## Calculated band gaps of crystals of 5 elements

For 13 crystals of 5 elements, we report the band gaps as obtained from calculations with RPBE, run in GPAW 26.7.0. Structural relaxation was done in a separate, earlier step with PBE, and the values here were computed on the resulting structures. The mean atomic mass is included for reference and comes from the formula, not from the calculations.

| crystal | structure | band gap (eV) | mean atomic mass (u) |
|---|---|---|---|
| BaZrAl4Si2Ge2 | P2/m | 0.00 | 53.8 |
| Ga4In2SbAs4P | Pm | 0.00 | 80.1 |
| BaZrAl4Si3Ge | Pm | 0.00 | 49.3 |
| ZrTiSiSnO8 | I-4m2 | 2.44 | 34.5 |
| Ba4Nb2AlFeO12 | Amm2 | 0.36 | 50.5 |
| BaSrZrPbO6 | Pmmm | 1.46 | 61.9 |
| HfSiGeSnO8 | P2 | 2.42 | 43.8 |
| Ge4Sn2Te4SeS | Pm | 0.56 | 95.8 |
| ZnAl3GaCdO8 | P-1 | 2.00 | 32.6 |
| BaZrAl4SiGe3 | Pm | 0.00 | 58.2 |
| TaFeGePbO6 | F-43m | 0.00 | 61.3 |
| BaSrZrTiO6 | Pmmm | 2.32 | 46.0 |
| Li2In2SiGe3O12 | P1 | 2.82 | 34.1 |

The mean band gap is 1.73 eV among the 8 crystals that contain oxygen and 0.11 eV among the rest. Across the table, crystals with a larger band gap tend to have a lower mean atomic mass, although the trend is not strict. One departure from this trend is BaSrZrPbO6: its band gap of 1.46 eV is larger than that of BaZrAl4Si3Ge (0.00 eV), yet its mean atomic mass, 61.9 u, is higher than the 49.3 u of BaZrAl4Si3Ge.